Below, the table shows the minimum direct gaps of 17 crystals of 5 elements, as we calculate them with HSE06@PBE in GPAW. The crystal structures come from an earlier relaxation with r2SCAN. The mean atomic mass does not come from the calculations. It follows directly from the chemical formula.

```
crystal         structure  minimum direct gap (eV)  mean atomic mass (u)
Zn2CdSnTe2Se2        Cmm2                    1.742                    97
MgZn2CdTe2Se2        Cmm2                    1.722                    85
AlGaIn3As3P2           Cm                    1.123                    73
CdAg2HgAs2S6           P1                    2.417                    73
AlGa3InAs4P            Cm                    1.273                    68
Al2GaInSb2P2           Cm                    0.621                    68
BaSrHfSnO6           Pmmm                    5.388                    62
Mg3Zn2CdSe3S3        P31m                    2.764                    54
BaCSNCl            P2_1/m                    5.380                    46
NaCaHfNbO6          F-43m                    4.439                    43
BaSr3Nb2Al2O12       I4mm                    2.507                    42
CdSiGeSnO7             P1                    4.363                    40
RbCdHCO3            P-6m2                    2.663                    37
TaAlSiGeO8          I-4m2                    5.988                    36
RbZnCO3F            P-6m2                    2.760                    33
NaZnCO3F            P-6m2                    3.899                    24
KMgCO3F             P-6m2                    5.526                    20
```

As a rule, the table shows a smaller minimum direct gap for crystals whose mean atomic mass is higher. The trend breaks for BaSrHfSnO6 and RbCdHCO3. Although the mean atomic mass of BaSrHfSnO6 is higher (62 u, compared with 37 u for RbCdHCO3), the minimum direct gap of BaSrHfSnO6 is larger (5.388 eV, compared with 2.663 eV). The same happens with BaCSNCl and RbZnCO3F. BaCSNCl has the higher mean atomic mass, at 46 u compared with 33 u for RbZnCO3F, but its minimum direct gap is larger, at 5.380 eV against 2.760 eV. TaAlSiGeO8 has the largest minimum direct gap in the table (5.988 eV), and Al2GaInSb2P2 has the smallest minimum direct gap (0.621 eV). The 3 crystals that contain indium have a mean minimum direct gap of 1.006 eV, while the others average 3.683 eV.